For 9 crystals that contain aluminium, elastic constant C44, elastic constant C11 and transverse speed of sound were calculated with MACE-MPA-0, using MACE. The results are tabulated below.

```
crystal             C44 (GPa)  C11 (GPa)  transverse speed of sound (km/s)
Li4AlAgAu2 (R-3m)       16.09      102.5                               1.4
AlIn2TlSb4 (P-4m2)      22.37       70.3                               1.7
NbAlTe2 (P-3m1)         24.13       94.5                               2.0
AlIr2Si2 (P-3m1)        78.25      304.2                               2.7
AlNi2Si (P4/mmm)        88.13      285.8                               2.7
Al2SbAs (P-4m2)         38.31      102.1                               2.7
Hf2AlC (P6_3/mmc)       97.86      267.2                               3.1
AlGaIn2N4 (P-42m)       85.03      181.2                               3.3
Al2CoNi (Heusler)      121.59      239.4                               3.7
```

Transverse speed of sound is highest for Al2CoNi, at 3.7 km/s, and lowest for Li4AlAgAu2, at 1.4 km/s. The table shows a tendency for elastic constant C44 to follow transverse speed of sound. Crystals with a higher transverse speed of sound mostly have a higher elastic constant C44. An exception: AlGaIn2N4 has a higher transverse speed of sound than AlNi2Si (3.3 km/s, 2.7 km/s), while its elastic constant C44 of 85.03 GPa is lower than the 88.13 GPa of AlNi2Si.